The table lists electron affinity and minimum direct gap for 15 films with (010) faces, calculated with PBEsol in VASP 6.6.1.

```json
[
  {"crystal": "Li3AuS2(010)", "crystal structure": "Ibam", "film": "16.9 Å", "electron affinity (eV)": 2.120, "minimum direct gap (eV)": 1.97},
  {"crystal": "SrCl2(010)", "crystal structure": "Pnnm", "film": "16.6 Å", "electron affinity (eV)": 2.529, "minimum direct gap (eV)": 5.05},
  {"crystal": "SiSn(010)", "crystal structure": "Cm", "film": "4.2 Å, H-capped", "electron affinity (eV)": 3.172, "minimum direct gap (eV)": 1.75},
  {"crystal": "ScInN2(010)", "crystal structure": "Cm", "film": "8.9 Å", "electron affinity (eV)": 3.284, "minimum direct gap (eV)": 1.27},
  {"crystal": "Al2In2PN3(010)", "crystal structure": "Cm", "film": "3.5 Å", "electron affinity (eV)": 3.762, "minimum direct gap (eV)": 2.18},
  {"crystal": "ZrO2(010)", "crystal structure": "Pca2_1", "film": "5.1 Å", "electron affinity (eV)": 3.933, "minimum direct gap (eV)": 3.42},
  {"crystal": "TaNbO5(010)", "crystal structure": "P2_1/m", "film": "3.8 Å", "electron affinity (eV)": 4.038, "minimum direct gap (eV)": 2.85},
  {"crystal": "Al4Ga3In2N9(010)", "crystal structure": "–", "film": "14 Å, In at the surface", "electron affinity (eV)": 4.283, "minimum direct gap (eV)": 0.30},
  {"crystal": "AlGa2As3(010)", "crystal structure": "Imm2", "film": "18.1 Å", "electron affinity (eV)": 4.293, "minimum direct gap (eV)": 1.14},
  {"crystal": "Al2GaP3(010)", "crystal structure": "–", "film": "12 Å, P at the surface", "electron affinity (eV)": 4.384, "minimum direct gap (eV)": 1.69},
  {"crystal": "InTe(010)", "crystal structure": "C2/m", "film": "8.8 Å", "electron affinity (eV)": 4.483, "minimum direct gap (eV)": 0.66},
  {"crystal": "MgZn2CdO4(010)", "crystal structure": "–", "film": "11 Å, Cd at the surface", "electron affinity (eV)": 4.502, "minimum direct gap (eV)": 0.65},
  {"crystal": "Cu2GeS3(010)", "crystal structure": "Cc", "film": "11.1 Å", "electron affinity (eV)": 4.599, "minimum direct gap (eV)": 0.47},
  {"crystal": "ZnCdHg4Se6(010)", "crystal structure": "Cm", "film": "19.2 Å", "electron affinity (eV)": 5.131, "minimum direct gap (eV)": 0.26},
  {"crystal": "Hf3Sn3S4O8(010)", "crystal structure": "–", "film": "7 Å, S at the surface", "electron affinity (eV)": 5.410, "minimum direct gap (eV)": 1.45}
]
```

The minimum direct gap ranges from 0.26 eV for ZnCdHg4Se6(010) to 5.05 eV for SrCl2(010). Where the minimum direct gap is larger, the electron affinity is usually smaller. Counterexample: Hf3Sn3S4O8(010), minimum direct gap 1.45 eV, electron affinity 5.410 eV, against Al4Ga3In2N9(010), minimum direct gap 0.30 eV, electron affinity 4.283 eV. The minimum direct gap is larger for Hf3Sn3S4O8(010), the electron affinity larger. ZrO2(010) is another exception. Its minimum direct gap is larger than that of Li3AuS2(010) (3.42 eV against 1.97 eV), yet its electron affinity is larger than that of Li3AuS2(010) (3.933 eV against 2.120 eV).